**Table: maximum atomic spin moment and density of states near the Fermi level for crystals of two elements**

In this table you will find 13 crystals of two elements. I computed their maximum atomic spin moment and density of states near the Fermi level with r2SCAN+SOC, running VASP 6.6.1. Before these calculations, the structures had been relaxed with another method, namely PBEsol. One column differs from the others: the mean atomic mass is given by the formula, not by the calculations.

```
crystal   structure  max. spin moment of an atom (μB)  DOS within 0.2 eV of the Fermi level (states/eV per atom)  mean atomic mass (u)
CeSi           Pnma                              0.79                                                      2.186                 84.10
CoNi      CsCl type                              1.93                                                      1.165                 58.81
NiPt         P4/mmm                              0.86                                                      1.014                126.89
CoNi           R-3m                              1.86                                                      0.997                 58.81
CoNi5          C2/m                              1.93                                                      0.982                 58.73
TaFe3    Cu3Au type                              1.92                                                      0.849                 87.12
MnCo      CsCl type                              3.03                                                      0.732                 56.94
CoNi         P4/mmm                              1.93                                                      0.729                 58.81
TiCo      CsCl type                              1.27                                                      0.625                 53.40
MnSe      NiAs type                              4.12                                                      0.498                 66.95
CrS       NiAs type                              3.01                                                      0.493                 42.03
Fe3Co2       I4/mmm                              2.96                                                      0.422                 57.08
MnB            Cmcm                              2.18                                                      0.294                 32.87
```

Where the maximum atomic spin moment is larger, the density of states near the Fermi level is mostly lower. Not every pair fits. For CoNi (CsCl type) and TiCo the maximum atomic spin moment is 1.93 μB and 1.27 μB, the density of states near the Fermi level 1.165 states/eV per atom and 0.625 states/eV per atom, so CoNi (CsCl type) has the higher density of states near the Fermi level in spite of its larger maximum atomic spin moment.

Among the 3 crystals that contain manganese, the maximum atomic spin moment averages 3.11 μB. Among the others it averages 1.85 μB. The maximum atomic spin moment ranges from 0.79 μB for CeSi up to 4.12 μB for MnSe.